We ran PET-OMAD-S calculations in UPET 0.3.1 for 7 films that contain sulfur and report their mean nearest-neighbour distance and surface energy in the following table.

```
crystal,crystal structure,film,mean nearest-neighbour distance (Å),surface energy (J/m²)
CdHgTeS(11-20),P3m1,8.7 Å,2.5617,0.144
K3SbS4(001),I-43m,19.2 Å,2.6446,0.226
Ge3TeSeS(010),Cm,7.9 Å,2.5488,0.293
Zn3Cd3TeSe3S2(10-10),P31m,12.6 Å,2.4126,0.317
AlGa2InS6(010),Cm,5.5 Å,2.2590,0.348
Zn5SeS4(010),Cm,3.8 Å,2.2536,0.395
Cu2SnS3(010),Cc,11.6 Å,2.2752,0.447
```

As a rule, the mean nearest-neighbour distance tends to be smaller where the surface energy is higher. Against the tendency, the mean nearest-neighbour distance of K3SbS4(001) is larger than that of CdHgTeS(11-20) (2.6446 Å against 2.5617 Å), even though K3SbS4(001) has the higher surface energy (0.226 J/m² against 0.144 J/m²). Of all entries, K3SbS4(001) has the largest mean nearest-neighbour distance (2.6446 Å), while Zn5SeS4(010) has the smallest (2.2536 Å).